## Computed minimum direct gap and electron affinity of films that contain arsenic

Listed are 13 films that contain arsenic with their minimum direct gap and electron affinity, all calculated with PBEsol as implemented in GPAW. Structures used here come from an earlier relaxation with PBE.

| crystal | crystal structure | film | minimum direct gap (eV) | electron affinity (eV) |
|---|---|---|---|---|
| LiCdAs(110) | half-Heusler | 11.2 Å | 0.36 | 3.90 |
| Ga2InAs3(010) | Imm2 | 18.7 Å | 0.46 | 4.34 |
| Ga2SbAs(11-20) | P3m1 | 10.6 Å | 0.72 | 4.14 |
| Al2GaAsP2(010) | Imm2 | 5.9 Å | 0.72 | 5.01 |
| InAs(110) | zinc blende | 6.6 Å | 0.81 | 4.47 |
| CdSiAs2(110) | I-42d | 8.5 Å | 0.85 | 4.32 |
| GaIn4As5(100) | Imm2 | 8.6 Å | 0.90 | 3.98 |
| In2AsP(11-20) | R3m | 8.6 Å | 0.96 | 4.14 |
| Al2Ga2AsN3(010) | Cm | 5.1 Å | 1.12 | 4.15 |
| Ga4SbAsP2(11-20) | – | 8 Å, As at the surface | 1.33 | 3.88 |
| GaIn2As3(100) | Imm2 | 4.3 Å | 1.75 | 3.56 |
| GaAs(110) | zinc blende | 4.1 Å | 1.85 | 3.62 |
| Cd2AsBr(11-20) | P3m1 | 4.5 Å | 2.17 | 3.62 |

- The electron affinity ranges from 3.56 eV for GaIn2As3(100) to 5.01 eV for Al2GaAsP2(010).
- Crystals with a larger minimum direct gap mostly have a smaller electron affinity, though not without exception.
- The tendency does not hold for CdSiAs2(110) and LiCdAs(110). With a larger minimum direct gap (0.85 eV against 0.36 eV), CdSiAs2(110) still has a larger electron affinity (4.32 eV against 3.90 eV).